I calculated the density and mean nearest-neighbour distance of 13 crystals of space group I4/mmm that contain silver with PET-MAD-S 1.6, running UPET, and set out the values in the table below. The mean atomic mass is derived from the formula of each crystal and not from the calculations.

| crystal | density (g/cm³) | mean nearest-neighbour distance (Å) | mean atomic mass (u) |
|---|---|---|---|
| In2Ag | 8.5 | 3.0279 | 112.50 |
| Ga2Ag | 7.9 | 2.8921 | 82.44 |
| Al3Ag | 4.9 | 2.8334 | 47.20 |
| Ti2Ag | 6.6 | 2.8310 | 67.87 |
| BaAg2As2 | 7.1 | 2.8157 | 100.58 |
| AgPt2 | 17.3 | 2.7826 | 166.01 |
| Ta2Nb2Al10CuAg | 6.5 | 2.7090 | 61.81 |
| Cs2InAgCl4F2 | 4.3 | 2.6033 | 66.83 |
| Ag3Cl2F | 5.9 | 2.4503 | 68.92 |
| Cs2AgF4 | 5.2 | 2.4339 | 64.24 |
| Ag3ClF2 | 6.4 | 2.3332 | 66.18 |
| NaAgO | 4.8 | 2.1453 | 48.95 |
| Ag2PdH2 | 9.3 | 1.8107 | 64.84 |

There is a tendency, though not a strict one, for the density to increase with the mean atomic mass. Consider Cs2InAgCl4F2 and Ta2Nb2Al10CuAg. The mean atomic mass is 66.83 u for Cs2InAgCl4F2 and 61.81 u for Ta2Nb2Al10CuAg, so Cs2InAgCl4F2 has the higher mean atomic mass. Its density, however, is lower: 4.3 g/cm³, as against 6.5 g/cm³. Comparing Cs2InAgCl4F2 with Ta2Nb2Al10CuAg, the heavier atoms of Cs2InAgCl4F2 are outweighed by the larger space they fill. With a volume per atom of 25.9 Å³ against 15.8 Å³, Cs2InAgCl4F2 ends up as the less dense crystal. No crystal in the table exceeds AgPt2 in density (17.3 g/cm³), and none falls below Cs2InAgCl4F2 (4.3 g/cm³).